**Computed electron affinity, ionisation energy and minimum direct gap for films that contain tin**

The table lists the electron affinity, ionisation energy and minimum direct gap of 7 films that contain tin. All values were calculated with PBE+D3(BJ) in GPAW. The structures used here come from an earlier relaxation with PBEsol.

<table>
<tr><th>crystal</th><th>crystal structure</th><th>film</th><th>electron affinity (eV)</th><th>ionisation energy (eV)</th><th>minimum direct gap (eV)</th></tr>
<tr><td>SiGe2Sn(11-20)</td><td>R3m</td><td>8.2 Å, H-capped</td><td>3.310</td><td>4.431</td><td>1.24</td></tr>
<tr><td>GeSnO4(010)</td><td>Cmmm</td><td>9.8 Å</td><td>6.112</td><td>6.988</td><td>0.91</td></tr>
<tr><td>SnGeSiC(11-20)</td><td>P3m1</td><td>3.7 Å</td><td>3.937</td><td>4.699</td><td>0.79</td></tr>
<tr><td>ZnSnBi2(11-20)</td><td>R3m</td><td>4.6 Å</td><td>3.862</td><td>4.237</td><td>0.61</td></tr>
<tr><td>Ge3Sn(11-20)</td><td>R3m</td><td>4.2 Å, H-capped</td><td>3.050</td><td>4.800</td><td>2.10</td></tr>
<tr><td>SnC(11-20)</td><td>wurtzite</td><td>7.1 Å, H-capped</td><td>1.957</td><td>4.711</td><td>2.75</td></tr>
<tr><td>GeSn(11-20)</td><td>wurtzite</td><td>4.3 Å, H-capped</td><td>2.923</td><td>5.322</td><td>2.68</td></tr>
</table>

No crystal in the table has a minimum direct gap above that of SnC(11-20), which is 2.75 eV. No crystal has one below that of ZnSnBi2(11-20), which is 0.61 eV. The minimum direct gap and the electron affinity tend to move in opposite directions. There may be exceptions. An exception is GeSnO4(010). Its minimum direct gap of 0.91 eV is larger than the 0.61 eV of ZnSnBi2(11-20). Its electron affinity of 6.112 eV is larger than the 3.862 eV of ZnSnBi2(11-20).